Computed band gaps of crystals that contain indium

The table below covers 11 crystals that contain indium. Its columns give the band gaps. None of these values was measured. They come from HSEsol calculations in the unnamed code. The structures used here come from an earlier relaxation with PBEsol. The mean atomic mass is not a calculated result. It follows from the formula.

```
crystal         structure  band gap (eV)  mean atomic mass (u)
Al3In2Sb5             R3m           1.23                  91.9
Al2InBi2As             Cm           0.00                 110.3
Ba2NbInO6          P4/mmm           1.18                  57.8
Ga4In4BiSb3As4        R3m           0.15                 100.8
LaNb2InO7           I-4m2           0.89                  50.1
Al3In2As3P2          Imm2           1.51                  59.7
Al2In3N5             Imm2           1.79                  46.8
Al2GaInBN5            R3m           2.21                  31.9
In2CdS4            spinel           2.19                  67.2
In2AsP                R3m           0.72                  83.9
ScInN2               P3m1           2.43                  46.9
```

Compare the band gap with the mean atomic mass. On the whole, a larger band gap comes with a lower mean atomic mass. Compare In2CdS4 with LaNb2InO7. The band gap is 2.19 eV for In2CdS4 and 0.89 eV for LaNb2InO7. By the tendency, you would expect the opposite of what we find: the mean atomic mass of In2CdS4 is higher, 67.2 u against 50.1 u. ScInN2 has the largest band gap in the table, at 2.43 eV. Al2InBi2As has the smallest band gap, at 0.00 eV.